### Crystals of space group R-3m: elastic constant C12, Debye temperature and maximum zone-centre phonon frequency without LO shift

We ran PET-MAD-S 1.6 calculations in UPET for 13 crystals of space group R-3m. The table shows the resulting elastic constant C12, Debye temperature and maximum zone-centre phonon frequency without LO shift.

```
crystal   C12 (GPa)  elastic Debye temperature (K)  max. phonon at Γ, no LO shift (cm⁻¹)
ScVN2         152.2                            856                                   650
YGa4N5        163.9                            603                                   687
MgSn2Sb2       25.6                            215                                   169
ZnPbS2         65.0                            224                                   278
Ni3Sn2P2       78.0                            296                                   404
MgSiAs2        54.3                            403                                   317
Ta2GeC        126.2                            309                                   629
Nb2SiC        125.4                            487                                   615
W2Mo5         125.6                            372                                   202
Ga2TeS         45.6                            236                                   180
Zr3Ge3N8      161.3                            531                                   868
KSn2As2        32.4                            207                                   203
Hf2GaC         65.5                            379                                   595
```

As a rule, a higher maximum zone-centre phonon frequency without LO shift comes with a higher elastic constant C12. There may be exceptions. Take MgSiAs2 and W2Mo5. The maximum zone-centre phonon frequency without LO shift of MgSiAs2 is higher (317 cm⁻¹ vs. 202 cm⁻¹), but its elastic constant C12 is lower (54.3 GPa vs. 125.6 GPa). This goes against the trend.